Surface energy and mean nearest-neighbour distance in films with (010) faces

What follows is a table of surface energy and mean nearest-neighbour distance for 12 films with (010) faces, all of it calculated with MACE-MPA-0 in MACE 0.3.16.

\begin{tabular}{lrrrr}
\hline
crystal & crystal structure & film & surface energy (J/m²) & mean nearest-neighbour distance (Å) \\
\hline
NbW4(010) & Fmmm & 6.7 Å & 3.04 & 2.730 \\
AlGaInSb3(010) & Cm & 13.3 Å & 0.42 & 2.705 \\
Cu2AgSn(010) & P2\_1/m & 4.5 Å & 0.65 & 2.643 \\
ZrPtSi(010) & Pnma & 5.9 Å & 2.09 & 2.547 \\
ZrTiSi4(010) & Amm2 & 9.0 Å & 1.99 & 2.511 \\
VNi2(010) & Immm & 8.9 Å & 2.88 & 2.482 \\
Ga2In2BiP3(010) & Cm & 10.2 Å & 0.40 & 2.478 \\
PtSi(010) & Pnma & 5.4 Å & 1.41 & 2.412 \\
Al2GaInP4(010) & Cm & 5.9 Å & 0.72 & 2.358 \\
CoNiGe2(010) & Pmc2\_1 & 6.0 Å & 1.81 & 2.309 \\
GeSnN2(010) & Ima2 & 11.7 Å & 0.72 & 1.946 \\
SiGeO4(010) & Cmmm & 12.3 Å & 0.96 & 1.817 \\
\hline
\end{tabular}

If I sort the table by mean nearest-neighbour distance, NbW4(010) comes out on top at 2.730 Å and SiGeO4(010) at the bottom at 1.817 Å. The surface energy tells me little about the mean nearest-neighbour distance here. The two do not seem to be related in any clear way.